Computed ionisation energy and band gap for a set of films that contain germanium

Listed: ionisation energy and band gap of 10 films that contain germanium. All values were calculated with HSE06 in VASP. The calculations used structures previously relaxed with LDA.

\begin{tabular}{lrrrr}
\hline
crystal & crystal structure & film & ionisation energy (eV) & band gap (eV) \\
\hline
GeO2(0001) & P3\_121 & 9.4 Å & 9.412 & 4.776 \\
CsCuGeCl6(111) & – & 11 Å, Cu at the surface & 7.509 & 1.232 \\
ZnGeAs2(110) & – & 8 Å, As at the surface & 5.284 & 0.940 \\
Ge2SnTe2Se(11-20) & P3m1 & 8.3 Å & 4.862 & 0.937 \\
Zn2Ge2As3P(110) & – & 8 Å, P at the surface & 5.433 & 1.031 \\
Si3Ge(100) & C2/m & 18.9 Å, H-capped & 4.987 & 1.375 \\
Si2Ge2SnC(11-20) & P3m1 & 3.8 Å & 5.280 & 1.198 \\
CsLiGeCl6(111) & – & 11 Å, Li at the surface & 8.682 & 3.299 \\
Zn2Ge2BiAs3(110) & – & 8 Å, Bi at the surface & 4.654 & 0.622 \\
CsAgGeCl6(111) & – & 11 Å, Ag at the surface & 8.141 & 2.844 \\
\hline
\end{tabular}

A tendency is seen for the band gap to be larger in crystals whose ionisation energy is higher. Against the tendency, the band gap of Zn2Ge2As3P(110) is smaller than that of Si3Ge(100) (1.031 eV against 1.375 eV), although Zn2Ge2As3P(110) has the higher ionisation energy (5.433 eV against 4.987 eV). The band gap of GeO2(0001), 4.776 eV, is the largest band gap in the table. At the other end stands Zn2Ge2BiAs3(110) with 0.622 eV. Mean band gap: 0.864 eV for the 3 crystals that contain zinc, 2.237 eV for all others.